The table covers 15 crystals of space group P-43m. Its columns give the volumes per atom, as calculated with PBEsol in VASP 6.6.1. The mean atomic mass depends only on the formula. The calculations do not affect it.

\begin{tabular}{lrr}
\hline
crystal & volume per atom (Å³) & mean atomic mass (u) \\
\hline
BC7 & 5.8 & 11.9 \\
Si3N4 & 9.9 & 20.0 \\
ScAl3N4 & 11.4 & 22.7 \\
Si7C & 17.2 & 26.1 \\
ZrSi7 & 22.0 & 36.0 \\
Si7Sn & 21.6 & 39.4 \\
Ga3InP4 & 21.4 & 56.0 \\
Be3CdSe4 & 19.1 & 56.9 \\
Ga3AlAs4 & 22.8 & 67.0 \\
BiAs3P4 & 29.8 & 69.7 \\
HfO2 & 10.7 & 70.2 \\
Ga4SbAs3 & 24.1 & 78.2 \\
Sc3TlAs4 & 29.4 & 79.9 \\
AlGa3Sb4 & 28.8 & 90.4 \\
YBi3P4 & 37.6 & 105.0 \\
\hline
\end{tabular}

- The table shows a tendency. The larger the volume per atom, the higher the mean atomic mass, in most cases.
- The tendency does not hold for ZrSi7 and HfO2. The volume per atom of ZrSi7 is larger: 22.0 Å³ against 10.7 Å³. But its mean atomic mass is lower: 36.0 u against 70.2 u.
- Among these crystals, the volume per atom is largest for YBi3P4 and smallest for BC7. The values are 37.6 Å³ and 5.8 Å³.